## Calculated degree of spin polarisation near the Fermi level, maximum atomic spin moment and Fermi velocity of crystals that contain palladium

Listed below are 14 crystals that contain palladium together with their degree of spin polarisation near the Fermi level, maximum atomic spin moment and Fermi velocity. These quantities were computed at the LAK level, and VASP 6.6.1 was used for all calculations. All calculations were performed on geometries previously relaxed with PBE.

| crystal | structure | degree of spin polarisation (%) | max. spin moment of an atom (μB) | mean Fermi velocity (×10⁵ m/s) |
|---|---|---|---|---|
| Ni2Pd | Immm | 79.3 | 0.96 | 2.9 |
| NiPd3 | Cu3Au type | 77.1 | 1.13 | 3.0 |
| Ni3Pd | Cu3Au type | 75.2 | 0.96 | 3.0 |
| NiPd | WC type | 76.4 | 1.02 | 3.0 |
| CoPd | WC type | 75.6 | 2.19 | 3.4 |
| NiPd | P4/mmm | 78.8 | 1.05 | 3.4 |
| CoNiPd | I4mm | 71.4 | 2.19 | 3.4 |
| MnCoPd2 | Pmmm | 63.1 | 4.02 | 4.0 |
| NiPd | CsCl type | 79.4 | 1.01 | 4.0 |
| FeCoPd | I4mm | 62.2 | 3.17 | 4.1 |
| CoPd | P-3m1 | 66.2 | 2.12 | 4.2 |
| FePdPt | Imm2 | 52.7 | 3.43 | 5.3 |
| CoPdPt | I4mm | 51.5 | 2.28 | 5.6 |
| NiPd | R-3m | 30.3 | 1.08 | 6.6 |

For Ni3Pd and CoPd (WC type), the degree of spin polarisation near the Fermi level is practically identical, at 75.2 % and 75.6 %, whereas the maximum atomic spin moment differs markedly, at 0.96 μB and 2.19 μB. Crystals with a higher degree of spin polarisation near the Fermi level tend to have a smaller maximum atomic spin moment.

A deviation is observed for MnCoPd2 compared with NiPd (R-3m). Its degree of spin polarisation near the Fermi level is higher (63.1 % against 30.3 %), but its maximum atomic spin moment (4.02 μB) is larger than that of NiPd (R-3m) (1.08 μB). The trend is not followed by NiPd (P4/mmm) and Ni3Pd either. With 78.8 %, NiPd (P4/mmm) has the higher degree of spin polarisation near the Fermi level of the two (compared with 75.2 % for Ni3Pd), but its maximum atomic spin moment of 1.05 μB is larger than that of Ni3Pd, 0.96 μB. The 8 crystals that contain nickel have a mean maximum atomic spin moment of 1.18 μB, compared with 2.87 μB for the others.